Minimum direct gap, electron affinity and ionisation energy for a set of films with (11-20) faces

The table lists the minimum direct gap, electron affinity and ionisation energy of 10 films with (11-20) faces. All values were calculated with HSE06@PBE in GPAW 26.7.0. All structures had been relaxed with PBEsol first. That is a different method from the one used here.

```
crystal            crystal structure                   film  minimum direct gap (eV)  electron affinity (eV)  ionisation energy (eV)
Al2O3(11-20)                     R3m                  6.0 Å                      5.8                     2.2                   8.051
NaNbO3(11-20)                    R3c                 11.0 Å                      4.4                     3.3                   7.674
CdS(11-20)                  wurtzite                  8.3 Å                      2.8                     4.0                   6.783
GaP(11-20)                  wurtzite                  9.6 Å                      2.6                     3.6                   5.896
AlBP2(11-20)                    P3m1                  7.0 Å                      1.9                     3.8                   5.652
GaAlAs2(11-20)                   R3m                 18.0 Å                      1.8                     4.0                   5.480
InAlN2(11-20)                    R3m                  4.9 Å                      1.7                     4.2                   5.777
Ca2SbCl(11-20)                  P3m1                  6.9 Å                      1.7                     2.5                   4.183
Ga2In2Sb3P(11-20)                  –  9 Å, P at the surface                      1.6                     3.7                   5.241
HfSiC2(11-20)                   P3m1                  8.2 Å                      1.2                     2.9                   4.015
```

The minimum direct gap ranges from 1.2 eV for HfSiC2(11-20) to 5.8 eV for Al2O3(11-20). Crystals with a higher ionisation energy mostly have a larger minimum direct gap. One exception is InAlN2(11-20). It has a higher ionisation energy than GaAlAs2(11-20) (5.777 eV against 5.480 eV), but a smaller minimum direct gap (1.7 eV against 1.8 eV).